Comparing minimum direct gaps across crystals of three elements

Below are 10 crystals of three elements. Their minimum direct gaps come from calculations with PBE+D3(BJ) in ABINIT. The structures used here come from an earlier relaxation with PBE. Unlike the other columns, the mean atomic mass is not calculated. It is taken from the formula.

<table>
<tr><th>crystal</th><th>structure</th><th>mean atomic mass (u)</th><th>minimum direct gap (eV)</th></tr>
<tr><td>Sr4Sb2O</td><td>I4/mmm</td><td>87.14</td><td>1.1</td></tr>
<tr><td>NaBiO3</td><td>R-3</td><td>55.99</td><td>1.2</td></tr>
<tr><td>Sr2In2O5</td><td>Ima2</td><td>53.88</td><td>1.0</td></tr>
<tr><td>HgSO4</td><td>F-43m</td><td>49.44</td><td>1.7</td></tr>
<tr><td>CsNaF2</td><td>R-3m</td><td>48.47</td><td>5.5</td></tr>
<tr><td>Al4SbP3</td><td>R3m</td><td>40.33</td><td>0.6</td></tr>
<tr><td>GaAlP2</td><td>P3m1</td><td>39.66</td><td>1.6</td></tr>
<tr><td>GaAlP2</td><td>R3m</td><td>39.66</td><td>1.7</td></tr>
<tr><td>RbNaF2</td><td>R-3m</td><td>36.61</td><td>5.6</td></tr>
<tr><td>KNaF2</td><td>R-3m</td><td>25.02</td><td>5.9</td></tr>
</table>

The largest minimum direct gap belongs to KNaF2, with 5.9 eV. The smallest minimum direct gap belongs to Al4SbP3, with 0.6 eV. The mean atomic mass and the minimum direct gap tend to move in opposite directions. A crystal with a higher mean atomic mass usually has a smaller minimum direct gap. NaBiO3 and Al4SbP3 go against this trend. The mean atomic mass of NaBiO3 is higher (55.99 u against 40.33 u). But its minimum direct gap is larger (1.2 eV against 0.6 eV). Taking only the 3 crystals that contain fluorine, the mean minimum direct gap is 5.7 eV. Taking all the others, it is 1.3 eV. In the series KNaF2 5.9 eV, RbNaF2 5.6 eV, CsNaF2 5.5 eV, one element moves down its group. The minimum direct gap goes down every time.